Calculated shear modulus, Poisson's ratio and volume per atom of crystals that contain titanium

The shear modulus, Poisson's ratio and volume per atom shown below were not measured but calculated, with PBEsol in the unnamed code, for 12 crystals that contain titanium.

| crystal | shear modulus (GPa) | Poisson's ratio | volume per atom (Å³) |
|---|---|---|---|
| TiAlCuW (F-43m) | 42.47 | 0.38 | 14.4 |
| TiCuRu2 (P4/mmm) | 82.68 | 0.34 | 13.2 |
| TiMnRh2 (Heusler) | 82.57 | 0.32 | 13.9 |
| TiTaNb2N4 (P4mm) | 144.88 | 0.31 | 10.2 |
| MgTi (CsCl type) | 33.97 | 0.30 | 18.4 |
| MgZr2Ti (P4/mmm) | 36.90 | 0.30 | 20.9 |
| Ti3GeO8 (C2/m) | 115.87 | 0.28 | 10.1 |
| Ti2Al9Ni2Cu2 (P3m1) | 63.64 | 0.26 | 15.3 |
| Ti2Co3PtIr2 (C2/m) | 158.05 | 0.26 | 12.8 |
| Ti2NbCN2 (P3m1) | 197.08 | 0.23 | 9.9 |
| ZrTi2WC4 (I-4m2) | 205.54 | 0.21 | 10.6 |
| HfTiCN (P4mm) | 198.82 | 0.20 | 10.8 |

If we sort the table by volume per atom, MgZr2Ti comes out on top with 20.9 Å³, and Ti2NbCN2 sits at the bottom with 9.9 Å³. As a rule of thumb for this table, a higher shear modulus mostly comes with a smaller volume per atom, even if not every pair of crystals follows it. An exception can be found in HfTiCN and Ti3GeO8. With 198.82 GPa, HfTiCN has a higher shear modulus than Ti3GeO8 with 115.87 GPa, yet its volume per atom (10.8 Å³) is larger than the volume per atom of Ti3GeO8 (10.1 Å³). Averaged over the 3 crystals that contain nitrogen, the volume per atom is 10.3 Å³. For all the other crystals, the average is 14.4 Å³.

It is worth remembering that such calculations say nothing about whether each of these crystals can be produced, and a few of them exist only on paper.